The table gives calculated surface energy and mean nearest-neighbour distance for 14 films that contain indium. The calculations were done in UPET at the PET-OMat-S+D3(BJ) level.

\begin{tabular}{lrrrr}
\hline
crystal & crystal structure & film & surface energy (J/m²) & mean nearest-neighbour distance (Å) \\
\hline
Sc2Al3InN6(10-10) & P31m & 14.8 Å & 1.7 & 1.924 \\
InAs(110) & zinc blende & 10.8 Å & 0.7 & 2.643 \\
AlInAsP(11-20) & R3m & 8.1 Å & 0.7 & 2.430 \\
Sc4InN5(110) & I4/mmm & 4.6 Å & 1.5 & 2.156 \\
AlInP2(010) & Pmc2\_1 & 13.8 Å & 0.8 & 2.411 \\
In2AsN(100) & Pmn2\_1 & 3.9 Å & 0.6 & 2.204 \\
GaInN2(11-20) & R3m & 8.5 Å & 1.6 & 1.969 \\
Al2InSb2As(010) & Cm & 6.6 Å & 0.7 & 2.561 \\
Al2InN3(11-20) & P3m1 & 9.8 Å & 1.9 & 1.896 \\
Al2InP3(100) & I-4m2 & 5.9 Å & 1.1 & 2.388 \\
Lu2In3N5(001) & Immm & 8.3 Å & 2.3 & 2.291 \\
InAgS2(110) & I-42d & 6.2 Å & 0.6 & 2.443 \\
In2AsP(11-20) & R3m & 8.6 Å & 0.7 & 2.568 \\
In2SbAs(11-20) & P3m1 & 4.4 Å & 0.5 & 2.672 \\
\hline
\end{tabular}

In general, the surface energy goes down as the mean nearest-neighbour distance goes up, although not in every case. This does not hold for InAs(110) and In2AsN(100), though: the mean nearest-neighbour distance of InAs(110) is larger (2.643 Å compared with 2.204 Å), yet its surface energy is higher than that of In2AsN(100) (0.7 J/m² compared with 0.6 J/m²).

Likewise, for Lu2In3N5(001) and GaInN2(11-20) the mean nearest-neighbour distance is larger for Lu2In3N5(001) (2.291 Å against 1.969 Å), but the surface energy does not go along with it: 2.3 J/m² for Lu2In3N5(001) is higher than 1.6 J/m² for GaInN2(11-20). In2SbAs(11-20) comes out with the largest mean nearest-neighbour distance in the table, 2.672 Å, while Al2InN3(11-20) has the smallest, 1.896 Å.